In this round I calculated ionisation energy and mean nearest-neighbour distance for 9 films that contain arsenic using VASP with PBE, and I list the values here.

| crystal | crystal structure | film | ionisation energy (eV) | mean nearest-neighbour distance (Å) |
|---|---|---|---|---|
| B2AsN(010) | C2/m | 6.5 Å | 5.0 | 1.611 |
| Ga3As2N(100) | I-4m2 | 3.8 Å | 4.7 | 2.169 |
| Al5As3P2(11-20) | R3m | 8.0 Å | 5.5 | 2.394 |
| TiTl2As2S6(10-10) | P-3 | 11.4 Å | 4.9 | 2.417 |
| Ga4As3P(010) | Cm | 8.0 Å | 5.1 | 2.418 |
| Al4SbAs3(010) | Cm | 10.4 Å | 5.2 | 2.490 |
| Al2Ga3Sb2As3(100) | I-4m2 | 8.4 Å | 4.8 | 2.520 |
| AlIn4As5(11-20) | R3m | 4.3 Å | 5.2 | 2.566 |
| Al2Ga2BiSb2As(11-20) | – | 9 Å, As at the surface | 4.7 | 2.608 |

The values of mean nearest-neighbour distance do not follow the ionisation energy in any obvious way.